Computed electron affinity, band gap and ionisation energy for films with (111) faces

The table lists electron affinity, band gap and ionisation energy for 8 films with (111) faces, calculated with HSE06 in VASP. The crystal structures used here had been relaxed with PBEsol.

| crystal | crystal structure | film | electron affinity (eV) | band gap (eV) | ionisation energy (eV) |
|---|---|---|---|---|---|
| Si3F(111) | – | 9 Å, H-capped, F at the surface | 5.574 | 1.58 | 7.157 |
| Ge3Br(111) | – | 10 Å, H-capped, Br at the surface | 4.899 | 0.96 | 5.860 |
| Ag2O(111) | Pn-3m | 10.9 Å | 4.233 | 1.50 | 5.729 |
| Cu2O(111) | Pn-3m | 9.7 Å | 3.750 | 1.92 | 5.674 |
| Si(111) | diamond | 15.7 Å, H-capped | 3.622 | 1.51 | 5.130 |
| CeO2(111) | fluorite | 6.2 Å | 3.561 | 3.53 | 7.093 |
| Si3H(111) | – | 9 Å, H-capped, H at the surface | 3.437 | 1.79 | 5.226 |
| CaF2(111) | fluorite | 15.7 Å | 1.075 | 8.59 | 9.667 |

In most pairs of crystals, the one with the larger band gap has the smaller electron affinity. Si3F(111) and Ag2O(111) break the pattern. Band gap: 1.58 eV for Si3F(111), 1.50 eV for Ag2O(111). Electron affinity: 5.574 eV for Si3F(111), 4.233 eV for Ag2O(111), so the electron affinity of Si3F(111) is larger. Electron affinity ranges from 1.075 eV for CaF2(111) to 5.574 eV for Si3F(111).